Results for fluorine vacancies in crystals that contain fluorine: gap between filled and empty levels, maximum atomic spin moment and defect formation energy

The table lists the gap between filled and empty levels, maximum atomic spin moment and defect formation energy of 10 fluorine vacancies in crystals that contain fluorine. All values were calculated with PBE in Quantum ESPRESSO 7.5.

| crystal | crystal structure | defect | gap between filled and empty levels (eV) | max. spin moment of an atom (μB) | defect formation energy (eV) |
|---|---|---|---|---|---|
| MgF2 | Imma | F vacancy (2-fold site), cell of 23 atoms | 0.7 | 0.025 | 6.54 |
| BaSrF4 | R-3m | F vacancy (4-fold site), cell of 23 atoms | 0.4 | 0.030 | 6.45 |
| AlF3 | Cmcm | F vacancy (site 2 of 4), cell of 23 atoms | 1.1 | 0.040 | 6.70 |
| CaAlF5 | C2/c | F vacancy (site 1 of 3), cell of 27 atoms | 1.0 | 0.057 | 6.65 |
| Ba2Zr2N3F3 | P-4m2 | F vacancy (4-fold site), cell of 29 atoms | 0.7 | 0.064 | 5.88 |
| Ca3PbF8 | Pm-3m | F vacancy, cell of 23 atoms | 0.7 | 0.117 | 5.69 |
| MgZnF4 | Cmmm | F vacancy (next to 2 Mg and 1 Zn), −2% biaxial strain in the (001) plane, cell of 23 atoms | 0.2 | 0.124 | 5.81 |
| Na3HfF8 | Cmcm | F vacancy (next to 2 F and 4 Na), cell of 23 atoms | 0.6 | 0.473 | -0.42 |
| VF2 | P4_2/mnm | F vacancy, cell of 23 atoms | 0.0 | 2.319 | 5.63 |
| MnF2 | P4_2/mnm | F vacancy, cell of 23 atoms | 0.2 | 4.154 | 1.82 |

Where the gap between filled and empty levels is larger, the defect formation energy is mostly higher too. The F vacancy in Ca3PbF8 and the F vacancy in BaSrF4 break the tendency. With 0.7 eV, the gap between filled and empty levels of the F vacancy in Ca3PbF8 is larger than the 0.4 eV of the F vacancy in BaSrF4. Its defect formation energy, 5.69 eV, is lower than the 6.45 eV of the F vacancy in BaSrF4. Another counterexample is the F vacancy in Na3HfF8 compared with the F vacancy in MgZnF4. The F vacancy in Na3HfF8 has the larger gap between filled and empty levels (0.6 eV vs. 0.2 eV). Its defect formation energy is lower (-0.42 eV vs. 5.81 eV). The gap between filled and empty levels ranges from 0.0 eV for the F vacancy in VF2 to 1.1 eV for the F vacancy in AlF3. Defect energies refer to exchange of atoms with the pure elements. The defects are neutral.